We compute the transverse speed of sound and Young's modulus of 12 crystals that contain sulfur with Stillinger-Weber, using LAMMPS 22 Jul 2025, and collect the results in the table.

| crystal | structure | transverse speed of sound (km/s) | Young's modulus (GPa) |
|---|---|---|---|
| Cd5HgSeS5 | P31m | 2.6 | 91.42 |
| Cd7Se3S4 | R3m | 2.6 | 90.73 |
| Zn2Cd2SeS3 | Fmm2 | 2.7 | 90.35 |
| Cd5HgSe4S2 | P3m1 | 2.3 | 79.61 |
| Cd7HgTe2S6 | P3m1 | 2.4 | 78.63 |
| ZnCd2TeSeS | Pmm2 | 2.3 | 76.71 |
| ZnCd7Te4Se2S2 | Pm | 2.1 | 66.42 |
| Cd3HgTe2SeS | Cm | 1.9 | 59.14 |
| Zn3HgTe3S | Pmm2 | 1.9 | 56.69 |
| Hg4TeS3 | Cm | 1.6 | 54.63 |
| Hg5TeSe3S | Imm2 | 1.5 | 47.76 |
| Hg2TeS | P3m1 | 1.4 | 43.49 |

Crystals with a higher transverse speed of sound mostly have a higher Young's modulus as well. One exception involves Zn2Cd2SeS3 and Cd5HgSeS5. The transverse speed of sound of Zn2Cd2SeS3 is higher (2.7 km/s against 2.6 km/s), but its Young's modulus is lower (90.35 GPa against 91.42 GPa). The transverse speed of sound ranges from 1.4 km/s for Hg2TeS to 2.7 km/s for Zn2Cd2SeS3.